### Change in volume per atom and distance to the site's neighbours for a set of point defects in crystals that contain tin

The table below lists change in volume per atom and distance to the site's neighbours for 11 point defects in crystals that contain tin, all calculated at the GFN1-xTB level with tblite.

```
crystal	crystal structure	defect	change in volume (%)	mean distance to neighbours (Å)
Si5Sn3	R3m	8.33% Sb, +1.6% biaxial strain in the (0001) plane	0.20	2.6785
SiGe2Sn	R3m	Bi-doped, cell of 32 atoms	0.52	2.7139
Ge7Sn3	Cm	16.7% Sb	-0.06	2.7213
GeSn	P-3m1	6.25% P	-0.22	2.5697
SiGe3Sn2	P3m1	Sb-doped, cell of 36 atoms	0.03	2.7662
SiGe6Sn5	P3m1	5.56% Sb	1.34	2.7593
Si3Ge5Sn2	R3m	As-doped, cell of 30 atoms	-0.49	2.5426
Si5SnC6	R3	P-doped, cell of 48 atoms	2.27	2.2159
Si3Sn	P-4m2	10% Bi	0.65	2.6778
Si7Sn	I-42m	Ga-doped, cell of 32 atoms	-0.11	2.5512
SiGe4Sn3	P3m1	Ga-doped, cell of 32 atoms	0.37	2.5497
```

As far as this table goes, knowing the distance to the site's neighbours says little about the change in volume per atom. Similar distances to the site's neighbours do not mean similar changes in volume per atom, as Sb-doped SiGe3Sn2 and SiGe6Sn5 with 5.56% Sb show with 2.7662 Å and 2.7593 Å against 0.03 % and 1.34 %.